Calculated volume per atom and density for crystals of space group Pm-3n

This table covers 15 crystals of space group Pm-3n. It gives their volume per atom and density, calculated with r2SCAN. The program was VASP 6.6.1. The mass column needs no calculation. The formula fixes it.

| crystal | volume per atom (Å³) | mean atomic mass (u) | density (g/cm³) |
|---|---|---|---|
| In3Au | 23.8 | 135.4 | 9.46 |
| Zr3Au | 20.9 | 117.7 | 9.34 |
| Nb3Ga | 17.2 | 87.1 | 8.41 |
| Nb | 18.5 | 92.9 | 8.36 |
| Nb3Sb | 18.4 | 100.1 | 9.05 |
| PtMo3 | 15.5 | 120.7 | 12.91 |
| Nb3In | 18.7 | 98.4 | 8.74 |
| TcW3 | 15.5 | 162.1 | 17.43 |
| AuHg3 | 22.4 | 199.7 | 14.81 |
| Fe3As | 12.4 | 60.6 | 8.15 |
| V3Pt | 13.7 | 87.0 | 10.53 |
| Ga3Au | 17.9 | 101.5 | 9.42 |
| GaMo3 | 15.1 | 89.4 | 9.83 |
| V3Co | 12.3 | 52.9 | 7.13 |
| Nb3Al | 17.4 | 76.4 | 7.30 |

- In3Au has the largest volume per atom in the table, 23.8 Å³. V3Co has the smallest volume per atom, 12.3 Å³.
- There is a positive tendency. Where the volume per atom is larger, the mean atomic mass is mostly higher too.
- An exception: Nb3In has a larger volume per atom than TcW3 (18.7 Å³ against 15.5 Å³). Its mean atomic mass is lower all the same (98.4 u against 162.1 u).